# Shear modulus, elastic constant C13 and density across crystals that contain zinc

Table of shear modulus, elastic constant C13 and density for 15 crystals that contain zinc. The calculations were done in VASP with PBE.

```
crystal,structure,shear modulus (GPa),C13 (GPa),density (g/cm³)
Mg2ZnS3,P3m1,22.8,37.22,2.6
MgZn4S5,R3m,29.0,38.17,3.6
MgZnO2,I-42d,43.4,108.52,4.1
Mg5Zn2O7,I4/mmm,100.2,106.48,4.4
Zn2Cd4TeS5,P3m1,19.6,34.89,4.7
Zn2TeS,R3m,25.8,29.96,4.9
ZnSnPF,P4/mmm,19.2,38.36,5.0
MgZn5O6,P31m,41.7,91.64,5.0
BaZnPF,P4/nmm,30.1,35.54,5.1
ZnSiO3,R32,79.1,100.67,5.1
Zn3CdSe4,P3m1,22.3,32.32,5.2
ZnCd4TeSe4,R3m,15.2,29.80,5.3
Zn2Cd2Te3Se,R3m,17.6,25.54,5.4
ZnCd,WC type,10.3,43.55,7.7
Zn2CuAg,P4/mmm,27.8,96.86,8.6
```

On the whole, crystals with a higher elastic constant C13 also have a higher shear modulus, though not every pair follows this. ZnCd and Zn2TeS don't fit this. The elastic constant C13 of ZnCd is higher (43.55 GPa vs. 29.96 GPa), but its shear modulus of 10.3 GPa is lower than the 25.8 GPa of Zn2TeS. The shear modulus of Mg5Zn2O7 is highest in the table at 100.2 GPa, while that of ZnCd is lowest at 10.3 GPa. MgZnO2 and Mg5Zn2O7 have nearly the same elastic constant C13 (108.52 GPa and 106.48 GPa) but clearly different shear moduli: 43.4 GPa and 100.2 GPa.